Table of bulk moduli for crystals of two elements

We calculate the bulk moduli of 9 crystals of two elements. We use B3LYP and run the calculations in the unnamed plane-wave code. The table below shows the results. The mean atomic mass is not a calculated result. It follows from the formula alone.

| crystal | mean atomic mass (u) | bulk modulus (GPa) |
|---|---|---|
| CuZn (CsCl type) | 64.5 | 96 |
| Na2S (antifluorite) | 26.0 | 29 |
| AuAl2 (fluorite) | 83.6 | 100 |
| PtAl2 (fluorite) | 83.0 | 127 |
| Li2Se (antifluorite) | 31.0 | 34 |
| PdIn (CsCl type) | 110.6 | 104 |
| LiI (rock salt) | 66.9 | 18 |
| K2S (antifluorite) | 36.8 | 18 |
| PbF2 (fluorite) | 81.7 | 68 |

Crystals with a higher mean atomic mass mostly have a higher bulk modulus as well. Li2Se has a mean atomic mass of 31.0 u and a bulk modulus of 34 GPa. LiI has a higher mean atomic mass, 66.9 u. Its bulk modulus, 18 GPa, is nonetheless lower. This pair goes against the trend.

The 3 crystals that have the antifluorite structure have a mean bulk modulus of 27 GPa. The others have a mean of 86 GPa. Compare PtAl2 with PbF2. The mean atomic mass is almost equal (83.0 u and 81.7 u). The bulk modulus is not (127 GPa and 68 GPa).